The table below lists the minimum optical phonon frequency and volume per atom of 11 crystals of space group C2/m that contain nickel, calculated with PBEsol in the unnamed plane-wave code.

| crystal | min. optical phonon at Γ (cm⁻¹) | volume per atom (Å³) |
|---|---|---|
| Ni3Sn4 | 96.0 | 17.5 |
| Al2NiRh | 149.8 | 13.0 |
| Ni3Sn2Bi2 | 77.5 | 18.9 |
| Ni5Si3Ge2 | 57.9 | 12.5 |
| Ga4Ni3 | 86.5 | 14.1 |
| Co3Ni2Si10 | 73.1 | 12.6 |
| Ni3Sn2Sb2 | 94.1 | 17.8 |
| SrZrNi4P4 | 105.0 | 13.7 |
| NiCu2Pt | 113.8 | 12.1 |
| Al5Ni | 112.0 | 14.6 |
| NiCuPd2Sn4 | 70.2 | 18.6 |

Start with the extremes: the volume per atom is largest for Ni3Sn2Bi2, at 18.9 Å³, and smallest for NiCu2Pt, at 12.1 Å³. Knowing the volume per atom of a crystal here tells you little about its minimum optical phonon frequency. Take the 4 crystals that contain tin. Their mean volume per atom is 18.2 Å³, against 13.2 Å³ for the others.